### Computed substitution energy and density of states near the Fermi level for point defects in crystals that contain aluminium

Listed below are the substitution energy and density of states near the Fermi level of 9 point defects in crystals that contain aluminium. All values are calculated, with PBEsol as the method and the unnamed code as the program.

```json
[
  {"crystal": "Ta2NbAl12W", "crystal structure": "Pmmm", "defect": "Zn-doped, cell of 32 atoms", "substitution energy (eV)": -0.075, "DOS within 0.4 eV of the Fermi level (states/eV per atom)": 0.2},
  {"crystal": "Al3Ni", "crystal structure": "Cmmm", "defect": "Si-doped, cell of 32 atoms", "substitution energy (eV)": 0.018, "DOS within 0.4 eV of the Fermi level (states/eV per atom)": 0.4},
  {"crystal": "Al4CoNi3", "crystal structure": "Im-3m", "defect": "Si-doped, cell of 32 atoms", "substitution energy (eV)": 0.105, "DOS within 0.4 eV of the Fermi level (states/eV per atom)": 0.5},
  {"crystal": "ScAl", "crystal structure": "R-3m", "defect": "Zn-doped, +4.5% biaxial strain in the (111) plane, cell of 32 atoms", "substitution energy (eV)": 0.111, "DOS within 0.4 eV of the Fermi level (states/eV per atom)": 0.6},
  {"crystal": "TiAl6Mo", "crystal structure": "C2/m", "defect": "V-doped, cell of 48 atoms", "substitution energy (eV)": 0.129, "DOS within 0.4 eV of the Fermi level (states/eV per atom)": 0.3},
  {"crystal": "TiAl", "crystal structure": "P4/mmm", "defect": "Hf-doped, cell of 32 atoms", "substitution energy (eV)": 0.190, "DOS within 0.4 eV of the Fermi level (states/eV per atom)": 0.9},
  {"crystal": "ZrAl2Ga", "crystal structure": "I4/mmm", "defect": "Sn-doped, cell of 36 atoms", "substitution energy (eV)": 0.374, "DOS within 0.4 eV of the Fermi level (states/eV per atom)": 0.3},
  {"crystal": "MnAlFe2", "crystal structure": "Heusler", "defect": "Zn-doped, cell of 32 atoms", "substitution energy (eV)": 0.983, "DOS within 0.4 eV of the Fermi level (states/eV per atom)": 0.9},
  {"crystal": "Al3Ni2", "crystal structure": "P-3m1", "defect": "Hg-doped, cell of 30 atoms", "substitution energy (eV)": 1.401, "DOS within 0.4 eV of the Fermi level (states/eV per atom)": 0.3}
]
```

Among all entries, the substitution energy is highest for Hg-doped Al3Ni2, with 1.401 eV, and lowest for Zn-doped Ta2NbAl12W, with -0.075 eV. For these crystals, substitution energy and density of states near the Fermi level appear to vary independently of each other. The defects treated here are neutral. The energies correspond to atoms exchanged with the pure elements.